**Exercise: surface energy, density of states near the Fermi level and net spin moment per atom for a set of films that contain manganese**

In the table, 12 films that contain manganese appear with their surface energy, density of states near the Fermi level and net spin moment per atom. Each value was calculated with PBEsol in the unnamed plane-wave code.

| crystal | crystal structure | film | surface energy (J/m²) | DOS within 0.2 eV of the Fermi level (states/eV per atom) | net moment per atom (μB) |
|---|---|---|---|---|---|
| MnFeB2(100) | Pmn2_1 | 7.4 Å | 3.51 | 0.496 | 0.78 |
| MnFe2(10-10) | P-3m1 | 10.2 Å | 3.16 | 1.188 | 1.87 |
| MnP(100) | Pnma | 10.3 Å | 2.92 | 0.812 | 0.75 |
| MnNi3(311) | Cu3Au type | 6.3 Å | 2.83 | 1.327 | 1.33 |
| MnCo2WP2(100) | Pmn2_1 | 3.5 Å | 2.52 | 0.832 | 0.58 |
| MnFe2Ni9(0001) | P-3m1 | 6.1 Å | 2.45 | 1.021 | 1.20 |
| MnFeNiPt(110) | P4mm | 5.7 Å | 2.30 | 0.870 | 1.97 |
| ThMn2Ge2(100) | I4/mmm | 6.0 Å | 2.01 | 0.965 | 0.86 |
| NbMnSi2(001) | P2_1 | 14.3 Å | 2.00 | 0.641 | 0.05 |
| YMnAl(100) | P4/nmm | 6.3 Å | 1.46 | 0.786 | 0.74 |
| MnSe2(001) | Pa-3 | 8.7 Å | 0.73 | 0.617 | 0.74 |
| Ba2TiMnSe6(10-10) | P-3m1 | 6.0 Å | 0.27 | 0.295 | 0.28 |

At one end of the range stood MnNi3(311), with a density of states near the Fermi level of 1.327 states/eV per atom, the highest density of states near the Fermi level in the table. At the other end stood Ba2TiMnSe6(10-10), with 0.295 states/eV per atom. When the crystals were compared by density of states near the Fermi level and by net spin moment per atom, a higher density of states near the Fermi level was mostly matched by a larger net spin moment per atom. Comparing MnCo2WP2(100) with MnFeB2(100) gave a counterexample. The density of states near the Fermi level of MnCo2WP2(100), 0.832 states/eV per atom, was higher than that of MnFeB2(100), 0.496 states/eV per atom, whereas its net spin moment per atom, 0.58 μB, was smaller than the 0.78 μB found for MnFeB2(100).